Crystals that contain selenium: computed band gaps

The table below lists the band gaps of 6 crystals that contain selenium, calculated with r2SCAN+rVV10 in VASP 6.6.1. Structural relaxation was done separately with rev-vdW-DF2, and the relaxed structures were used as input. Unlike the other columns, the mean atomic mass is taken from the formula rather than from the calculations.

```
crystal            band gap (eV)  mean atomic mass (u)
PtWSe2S2 (P3m1)            0.000                   100
Ga4Te3Se3 (C2/m)           0.000                    90
Zr2Sn2Se7S (P3m1)          0.697                    84
GeSe (wurtzite)            0.820                    76
Ge2SeS (P2_1/m)            1.109                    64
HgWSeO6 (P-42_1m)          2.548                    62
```

A higher mean atomic mass mostly goes together with a smaller band gap in this table.